## Computed values of static permittivity and Poisson's ratio for crystals of three elements

For 9 crystals of three elements, the static permittivity and Poisson's ratio were calculated with PBEsol, using Quantum ESPRESSO 7.5, and the results are collected in the following table.

```
crystal      structure  static relative permittivity  Poisson's ratio
SnSiO4           F-43m                           4.4            0.407
B6PN5               R3                           7.7            0.142
MgGeN2           I-42d                           9.3            0.283
SrCa3Te4         Pm-3m                          12.9            0.242
BaSrTe2         P4/mmm                          13.1            0.259
Mg2ZnO3         I4/mmm                          14.2            0.242
LaOF              R-3m                          14.3            0.305
Ba4SeS3          Pm-3m                          15.0            0.264
TiIrSb    half-Heusler                          25.9            0.328
```

The static permittivity ranges from 4.4 for SnSiO4 to 25.9 for TiIrSb. The static permittivity and the Poisson's ratio appear to vary independently of each other in this set.